**Computed effective electron mass, minimum direct gap and effective hole mass for crystals that contain oxygen**

The table lists the effective electron mass, minimum direct gap and effective hole mass of 6 crystals that contain oxygen, calculated with PW91 in Quantum ESPRESSO. The crystal structures come from a prior relaxation with PBEsol.

\begin{tabular}{lrrr}
\hline
crystal & electron mass (mₑ) & minimum direct gap (eV) & hole mass (mₑ) \\
\hline
La2SO2 (P-3m1) & 1.0 & 3.3 & 1.6 \\
SiGeO4 (Cmmm) & 0.4 & 3.1 & 1.3 \\
AlBiO3 (R3c) & 0.4 & 3.0 & 1.5 \\
PbZrO3 (P4mm) & 0.3 & 2.7 & 0.6 \\
TiGeO4 (Cmmm) & 0.6 & 1.3 & 1.7 \\
GeSnO4 (Cmmm) & 0.2 & 0.9 & 1.4 \\
\hline
\end{tabular}

The effective electron mass ranges from 0.2 mₑ for GeSnO4 to 1.0 mₑ for La2SO2. The table shows a tendency for the effective hole mass to increase along with the effective electron mass. La2SO2 departs from this tendency: its effective electron mass is larger than that of TiGeO4 (1.0 mₑ against 0.6 mₑ), yet its effective hole mass is smaller (1.6 mₑ against 1.7 mₑ).